The following table holds calculated values of the volume per atom and minimum optical phonon frequency for 9 crystals that contain antimony. The calculations were done with r2SCAN+D3(BJ) in the unnamed code. Unlike the other columns, the mean atomic mass follows from the formula and not from the calculations.

```
crystal           mean atomic mass (u)  volume per atom (Å³)  min. optical phonon at Γ (cm⁻¹)
BiSbTe3 (P2/m)                  142.71                33.916                               35
In4BiSb3 (I4mm)                 129.19                29.337                               34
Bi2Sb2S3 (R-3m)                 108.24                27.627                               27
InSbTeSe2 (R3m)                 104.42                27.885                               42
Sb4TeSe5 (Cm)                   100.95                28.119                               38
Sb2Se3 (Pnma)                    96.09                27.713                               18
SbBr3O (C2/m)                    75.49                25.223                              −49
Sb2S3 (Pnma)                     67.94                24.597                               24
BSbO4 (I4_1/amd)                 32.76                 8.915                              149
```

A tendency can be seen for the mean atomic mass to be higher where the volume per atom is larger. Against this tendency, Sb4TeSe5 has a larger volume per atom than Bi2Sb2S3 (28.119 Å³ against 27.627 Å³) and still a lower mean atomic mass (100.95 u against 108.24 u). The largest volume per atom in the table is found for BiSbTe3 (33.916 Å³), and the smallest for BSbO4 (8.915 Å³). Negative entries in the phonon table are used to mark imaginary frequencies, and such a frequency indicates that the structure is not stable in this form.